For 11 crystals that contain bromine, the density, volume per atom and band gap were calculated with r2SCAN using VASP 6.6.1, and the results are collected in the table below.

| crystal | density (g/cm³) | volume per atom (Å³) | band gap (eV) |
|---|---|---|---|
| CsBr (rock salt) | 3.60 | 49.07 | 4.89 |
| RbBr (CsCl type) | 3.90 | 35.22 | 4.83 |
| Tl2Br (cubic Laves) | 8.25 | 32.80 | 0.00 |
| Cs2AgBiBr6 (Fm-3m) | 4.83 | 36.49 | 1.66 |
| ZnTlBr3 (cubic perovskite) | 6.01 | 28.13 | 0.87 |
| GeBr (CsCl type) | 5.41 | 23.43 | 0.00 |
| CsPbI2Br (P4/mmm) | 4.66 | 48.00 | 1.75 |
| Na3SBr (Pm-3m) | 2.12 | 28.39 | 3.09 |
| RbBr (P4/mmm) | 3.87 | 35.52 | 4.76 |
| MnBr3 (ReO3 type) | 3.71 | 32.98 | 0.00 |
| HBr (Cmc2_1) | 2.80 | 23.99 | 5.34 |

Crystals with a larger band gap tend to have a lower density, although the trend is not perfect. The trend does not hold everywhere. Compare Cs2AgBiBr6 and MnBr3, with a band gap of 1.66 eV and 0.00 eV respectively. Although Cs2AgBiBr6 has the larger band gap, its density of 4.83 g/cm³ is higher than the 3.71 g/cm³ found for MnBr3. The same is true of CsBr and Na3SBr. With a band gap of 4.89 eV, CsBr sits above Na3SBr at 3.09 eV, yet the density of CsBr (3.60 g/cm³) is higher than that of Na3SBr (2.12 g/cm³).